Computed lattice parameter a and Fermi velocity for crystals of space group Pmm2 that contain carbon

For 8 crystals of space group Pmm2 that contain carbon, the table reports the lattice parameter a and Fermi velocity as calculated with PBE in the unnamed plane-wave code.

| crystal | a (Å) | mean Fermi velocity (×10⁵ m/s) |
|---|---|---|
| ZrNbCN | 2.89 | 3.0 |
| Si2SnC | 3.25 | 8.3 |
| GeSn2C | 3.25 | 6.1 |
| TaGeSnC | 3.30 | 4.6 |
| NbVCN | 2.77 | 2.7 |
| SnGeSiC | 3.18 | 7.2 |
| TaNbCN | 2.87 | 3.7 |
| Nb2CN | 2.87 | 3.6 |

At 3.30 Å, the lattice parameter a of TaGeSnC is the largest in the table. The smallest lattice parameter a belongs to NbVCN, with 2.77 Å. The table shows a tendency for the lattice parameter a to be larger when the Fermi velocity is higher. One exception involves SnGeSiC and TaGeSnC. The Fermi velocity of SnGeSiC (7.2 ×10⁵ m/s) exceeds that of TaGeSnC (4.6 ×10⁵ m/s), while its lattice parameter a (3.18 Å) is smaller than that of TaGeSnC (3.30 Å). Averaged over the 4 crystals that contain niobium, the lattice parameter a is 2.85 Å. The remaining crystals average 3.25 Å.

Such calculations do not reveal whether each of these crystals can be made. A few of them exist only on paper.